The substitution energy, distance to the site's neighbours, density of states near the Fermi level and change in volume per atom of scandium-doped crystals from calculation

The table that follows gives calculated values of substitution energy, distance to the site's neighbours, density of states near the Fermi level and change in volume per atom for 12 scandium-doped crystals. All calculations were run in the unnamed code with PBEsol.

```
crystal    crystal structure                      defect  substitution energy (eV)  mean distance to neighbours (Å)  DOS within 0.4 eV of the Fermi level (states/eV per atom)  change in volume (%)
TiTaC                   Imma  Sc-doped, cell of 24 atoms                     0.438                           2.2443                                                       0.63                   1.6
ZrHf2C2                 R-3m  Sc-doped, cell of 35 atoms                     0.762                           2.3708                                                       0.49                   0.0
TiB                     Pnma  Sc-doped, cell of 32 atoms                     1.139                           2.4222                                                       0.55                   1.4
WSi2                  I4/mmm  Sc-doped, cell of 27 atoms                     0.536                           2.6564                                                       0.21                   1.6
AlNi               CsCl type  Sc-doped, cell of 32 atoms                     2.330                           2.6668                                                       0.50                   3.8
HfTi3Si4                  Pm  Sc-doped, cell of 32 atoms                     0.086                           2.6754                                                       0.40                   0.2
TiTaSi4                 Amm2  Sc-doped, cell of 30 atoms                    −0.044                           2.6781                                                       0.38                   1.2
Au                       fcc  Sc-doped, cell of 27 atoms                    −2.354                           2.8708                                                       0.34                   0.4
Ti3In3Ir2              P-62m  Sc-doped, cell of 24 atoms                    −0.341                           2.9252                                                       0.51                   1.2
Hf5GaSn3            P6_3/mcm  Sc-doped, cell of 36 atoms                    −0.147                           2.9772                                                       0.58                   0.2
Zr2Hf3Sn                Pmm2  Sc-doped, cell of 24 atoms                    −0.026                           3.1286                                                       0.93                   0.0
ZrHf5                  P-6m2  Sc-doped, cell of 24 atoms                    −0.129                           3.1426                                                       0.89                   0.1
```

No crystal in the table exceeds Sc-doped AlNi in substitution energy (2.330 eV), and none falls below Sc-doped Au (−2.354 eV). Crystals with a larger distance to the site's neighbours tend to have a lower substitution energy.

Counter to this trend, the distance to the site's neighbours of Sc-doped AlNi (2.6668 Å) is larger than that of Sc-doped TiTaC (2.2443 Å), and yet the substitution energy of Sc-doped AlNi (2.330 eV) is higher than that of Sc-doped TiTaC (0.438 eV). Consider Sc-doped AlNi and Sc-doped HfTi3Si4. Their distance to the site's neighbours is practically the same, 2.6668 Å against 2.6754 Å, but their substitution energy is not, at 2.330 eV against 0.086 eV.